# Summary of Young's modulus, elastic constant C12 and maximum zone-centre phonon frequency without LO shift for crystals that contain oxygen

The following table summarises Young's modulus, elastic constant C12 and maximum zone-centre phonon frequency without LO shift for 12 crystals that contain oxygen. The values were computed in MACE at the MACE-MPA-0+D3(BJ) level.

```
crystal	Young's modulus (GPa)	C12 (GPa)	max. phonon at Γ, no LO shift (cm⁻¹)
ZrGeO4 (P-42_1m)	237.86	164.8	767.4
MgSiO3 (R32)	313.32	155.8	826.9
TiCd2SiO6 (Fm-3m)	254.40	149.9	869.0
ScAlO3 (P6_3/mmc)	267.96	148.8	772.6
Sc2GaInO6 (R3)	192.65	139.0	631.0
LaScAl2O6 (R3)	271.79	135.8	739.1
Sc4ZnCdO8 (F-43m)	157.30	130.7	641.1
La2SnPbO6 (R-3)	95.77	99.5	571.1
LiInO2 (R-3m)	132.89	85.8	489.5
Li2TaSbO6 (R3)	100.94	84.3	732.3
CaZnO2 (R3m)	55.22	80.6	495.5
K8SeO3 (Pm-3m)	20.16	13.5	244.8
```

The highest maximum zone-centre phonon frequency without LO shift in the table is found for TiCd2SiO6 (869.0 cm⁻¹), the lowest for K8SeO3 (244.8 cm⁻¹). The Young's modulus and the maximum zone-centre phonon frequency without LO shift tend to rise together, with a higher Young's modulus usually accompanied by a higher maximum zone-centre phonon frequency without LO shift. An exception is seen for Sc2GaInO6 and Li2TaSbO6: Sc2GaInO6 has the higher Young's modulus of the two (192.65 GPa against 100.94 GPa), yet its maximum zone-centre phonon frequency without LO shift is lower (631.0 cm⁻¹ against 732.3 cm⁻¹). Another exception is given by LaScAl2O6 and TiCd2SiO6. Although LaScAl2O6 has a higher Young's modulus than TiCd2SiO6, 271.79 GPa versus 254.40 GPa, a maximum zone-centre phonon frequency without LO shift of 739.1 cm⁻¹ is computed for it, which is lower than the 869.0 cm⁻¹ of TiCd2SiO6.